Below are 12 films with (001) faces that contain tungsten with their work function, mean nearest-neighbour distance and surface energy, all calculated with r2SCAN using the unnamed code.

```
crystal        crystal structure    film  work function (eV)  mean nearest-neighbour distance (Å)  surface energy (J/m²)
W2MoSi6(001)                C2/m   4.5 Å                 4.7                                2.522                  2.571
WMoC(001)               P2_12_12  12.0 Å                 4.3                                2.079                  3.337
WP(001)                     Pnma  12.5 Å                 4.9                                2.450                  2.320
V4W3(001)                 I4/mmm  10.6 Å                 4.2                                2.565                  4.012
Nb2W(001)                 I4/mmm   4.9 Å                 3.5                                2.708                  2.568
WMo2Si6(001)                C222   6.6 Å                 4.2                                2.516                  2.103
WMo(001)                    Imma  13.5 Å                 4.7                                2.682                  3.276
TiWO4(001)               P-42_1m  11.6 Å                 3.7                                1.915                  1.698
AlWO4(001)                P2_1/c  10.0 Å                 4.2                                1.855                  1.423
TiIr2WO8(001)               Immm   9.8 Å                 5.3                                1.937                  1.021
W(001)                       bcc   6.4 Å                 4.0                                2.605                  4.289
WGe(001)                   P2_13  10.0 Å                 4.4                                2.522                  1.825
```

Nb2W(001) has the largest mean nearest-neighbour distance in the table, 2.708 Å. AlWO4(001) has the smallest mean nearest-neighbour distance, 1.855 Å. Crystals with a higher surface energy mostly have a larger mean nearest-neighbour distance.

Compare WMoC(001) and WGe(001): WMoC(001) has the higher surface energy (3.337 J/m², 1.825 J/m²), but the smaller mean nearest-neighbour distance (2.079 Å, 2.522 Å). Another exception follows from V4W3(001) and Nb2W(001). Although V4W3(001) has a higher surface energy (4.012 J/m², against 2.568 J/m² for Nb2W(001)), its mean nearest-neighbour distance is smaller: 2.565 Å against 2.708 Å. WMoC(001) and WMo(001) nearly match in surface energy (3.337 J/m², 3.276 J/m²). In mean nearest-neighbour distance they clearly do not (2.079 Å, 2.682 Å).